Computed density, band gap and effective hole mass of crystals of three elements

Each of the 12 crystals of three elements in the table has been treated with r2SCAN in VASP, and the density, band gap and effective hole mass given there are the results of these calculations.

| crystal | density (g/cm³) | band gap (eV) | hole mass (mₑ) |
|---|---|---|---|
| Cd4HgTe5 (I-4) | 6.057 | 0.802 | 0.161 |
| Y2Te2O (P-6m2) | 5.364 | 0.877 | 0.564 |
| Ag3SI (R3) | 6.796 | 0.955 | 1.187 |
| Si4PbC5 (Cm) | 5.432 | 1.167 | 0.609 |
| Cd3PbSe4 (R3m) | 5.709 | 1.339 | 0.795 |
| Ti3GeO8 (Pmmm) | 4.671 | 1.851 | 1.933 |
| Li8Te3O (Pm-3m) | 3.369 | 1.959 | 0.654 |
| Sn2SO3 (R-3m) | 5.309 | 2.371 | 5.822 |
| HfTiO4 (P-42_1m) | 7.041 | 2.725 | 2.201 |
| La3AlO6 (Cm) | 6.167 | 3.510 | 2.252 |
| ZnSiO3 (R3c) | 5.593 | 4.533 | 1.984 |
| SrCO3 (R-3c) | 3.389 | 5.330 | 2.679 |

Ordering the crystals by density does not bring any clear order into their values of band gap.